Calculated with r2SCAN in the unnamed plane-wave code: band gap and mean nearest-neighbour distance for 8 crystals that contain boron. Mean atomic mass is not a calculated result. It follows from the formula.

```
crystal    structure  band gap (eV)  mean nearest-neighbour distance (Å)  mean atomic mass (u)
AlBN2             Cm           2.76                                 1.58                 16.45
InBN2            R3m           1.17                                 1.70                 38.41
Al3In2BN6       P3m1           0.59                                 1.86                 33.79
B5SbAsP3         R3m           0.27                                 2.00                 34.37
Ta3NbB4        Pm-3m           0.00                                 2.29                 84.87
IrB2        P6_3/mmc           0.00                                 2.03                 71.28
GaB6As            C2           0.00                                 1.82                 26.19
WB2           P6/mmm           0.00                                 1.96                 68.49
```

Crystals that contain nitrogen (3 of them) average 1.51 eV in band gap. The others average 0.05 eV. Crystals with a larger mean nearest-neighbour distance mostly have a smaller band gap, with some exceptions. Compare B5SbAsP3 and GaB6As. B5SbAsP3 has a larger mean nearest-neighbour distance (2.00 Å vs 1.82 Å), but its band gap is larger: 0.27 eV vs 0.00 eV.